The table below lists the effective electron mass and band gap of 12 crystals that contain hafnium, which I calculated with LDA in SIESTA. The crystal structures had been relaxed with PBE before these calculations. Unlike the other columns, the mean atomic mass was not calculated but obtained from the formula.

| crystal | structure | mean atomic mass (u) | electron mass (mₑ) | band gap (eV) |
|---|---|---|---|---|
| Hf2SiGeO8 | Pmmm | 48.81 | 0.309 | 1.0 |
| HfWO5 | I4mm | 63.19 | 0.418 | 1.3 |
| SrHfO3 | P4/mbm | 62.82 | 0.485 | 3.5 |
| Zr3HfO8 | R-3m | 48.35 | 0.828 | 3.2 |
| Hf3Ge3N8 | P-6 | 61.82 | 0.330 | 1.4 |
| HfSi5N8 | I-4 | 30.78 | 0.783 | 3.2 |
| HfSnPb2O6 | P4/mmm | 80.76 | 0.274 | 2.3 |
| HfCd2GeO6 | R3 | 57.19 | 0.267 | 1.8 |
| Sr2ZrHfO6 | P4/mcc | 54.09 | 0.645 | 3.6 |
| Ba4Zr2Hf2S11O | I4/mmm | 72.87 | 0.220 | 0.4 |
| ZrHfSiGeO8 | P2 | 41.54 | 0.719 | 3.1 |
| ZrHfO4 | Pc | 55.62 | 1.899 | 3.7 |

Of the crystals in the table, ZrHfO4 has the largest effective electron mass (1.899 mₑ) and Ba4Zr2Hf2S11O the smallest (0.220 mₑ). Looking at the band gaps and effective electron masses together, a larger band gap is mostly accompanied by a larger effective electron mass.

The tendency does not hold for HfSnPb2O6 and HfWO5. The band gap of HfSnPb2O6 is larger (2.3 eV, against 1.3 eV for HfWO5). Its effective electron mass is smaller (0.274 mₑ, against 0.418 mₑ). Of the crystals in the table, 5 contain zirconium. Their mean effective electron mass is 0.862 mₑ, while that of the others is 0.409 mₑ.

Band gaps calculated with LDA are usually smaller than measured ones.